Computed distance to the site's neighbours and change in volume per atom for zinc-doped crystals that contain arsenic

Below are calculated distance to the site's neighbours and change in volume per atom for 19 zinc-doped crystals that contain arsenic. The values come from GFN1-xTB calculations run in tblite.

| crystal | crystal structure | defect | mean distance to neighbours (Å) | change in volume (%) |
|---|---|---|---|---|
| Al2Ga2SbAs3 | Amm2 | Zn-doped, cell of 48 atoms | 2.591 | 0.40 |
| AlGa2As3 | I-4m2 | Zn-doped, cell of 30 atoms | 2.554 | 0.16 |
| GaAlAs2 | Pmn2_1 | Zn-doped, cell of 32 atoms | 2.546 | 0.10 |
| InAs | Imm2 | Zn-doped, +2.25% biaxial strain in the (110) plane, cell of 32 atoms | 2.602 | -0.91 |
| Al2AsP | P-4m2 | Zn-doped, cell of 32 atoms | 2.559 | 0.88 |
| B4AsN3 | Pmm2 | Zn-doped, cell of 32 atoms | 1.911 | 3.16 |
| Al4Ga3As7 | R3m | Zn-doped, cell of 42 atoms | 2.533 | 0.04 |
| Al2Ga3As2P3 | R3m | Zn-doped, cell of 30 atoms | 2.530 | -0.05 |
| Al2Ga3As5 | Imm2 | Zn-doped, cell of 30 atoms | 2.542 | 0.13 |
| Al5As2P3 | I-4m2 | Zn-doped, cell of 50 atoms | 2.544 | 0.53 |
| Al3Ga3SbAs5 | P3m1 | Zn-doped, cell of 48 atoms | 2.548 | 0.02 |
| GaAs | Pa-3 | Zn-doped, cell of 32 atoms | 2.600 | -0.14 |
| Ga5SbAs4 | R3m | Zn-doped, cell of 30 atoms | 2.588 | 0.03 |
| GaAl3As4 | P-43m | Zn-doped, cell of 32 atoms | 2.527 | 0.16 |
| Al3AsP2 | Imm2 | Zn-doped, cell of 30 atoms | 2.553 | 0.93 |
| Al2Ga2As3P | R3m | Zn-doped, cell of 32 atoms | 2.514 | 0.15 |
| AlGa3As3P | Cm | Zn-doped, cell of 32 atoms | 2.543 | 0.42 |
| AlInAsP | Pmm2 | Zn-doped, cell of 24 atoms | 2.572 | 1.14 |
| Ga3AlAs4 | I222 | Zn-doped, +0.5% biaxial strain in the (100) plane, cell of 32 atoms | 2.545 | 0.37 |

No systematic dependence of the change in volume per atom on the distance to the site's neighbours is apparent. The largest change in volume per atom belongs to Zn-doped B4AsN3 and the smallest change in volume per atom to Zn-doped InAs.